# Films that contain oxygen: surface energy, electron affinity, band gap and mean nearest-neighbour distance

All values in the table were calculated with LDA using SIESTA 5.4.2. They cover the surface energy, electron affinity, band gap and mean nearest-neighbour distance of 11 films that contain oxygen.

```
crystal	crystal structure	film	surface energy (J/m²)	electron affinity (eV)	band gap (eV)	mean nearest-neighbour distance (Å)
SiO2(001)	rutile	5.4 Å	2.1	3.911	4.325	1.667
ZnSiO3(100)	C2/m	17.6 Å	2.0	4.990	1.814	1.792
HfSO(001)	P2_13	11.3 Å	1.9	3.203	1.949	2.145
HfSiO4(110)	I4_1/amd	4.7 Å	1.8	4.015	4.013	1.721
SnO2(001)	Pbcn	5.3 Å	1.7	6.619	0.977	2.010
In2O3(0001)	R-3c	12.1 Å	1.5	5.497	1.335	2.084
Cd2SnO4(010)	Pbam	14.9 Å	1.3	5.502	0.643	2.113
GeO2(100)	rutile	4.5 Å	1.3	6.341	2.340	1.829
ZnO(100)	P4_2/mnm	8.3 Å	1.1	4.445	1.442	1.875
Ga2O3(100)	C2/m	6.0 Å	0.8	5.129	2.263	1.857
CaSO4(001)	Cmcm	7.0 Å	0.6	1.407	5.792	1.617
```

Band gap and electron affinity mostly move in opposite directions in this set. GeO2(100) has a larger band gap than ZnO(100), 2.340 eV against 1.442 eV, but a larger electron affinity, 6.341 eV against 4.445 eV. This runs against the trend.

HfSiO4(110) versus HfSO(001) is a further counterexample: the band gap is larger for HfSiO4(110) (4.013 eV against 1.949 eV), whereas the electron affinity is larger for HfSiO4(110) (4.015 eV against 3.203 eV). The largest electron affinity belongs to SnO2(001) and the smallest electron affinity to CaSO4(001).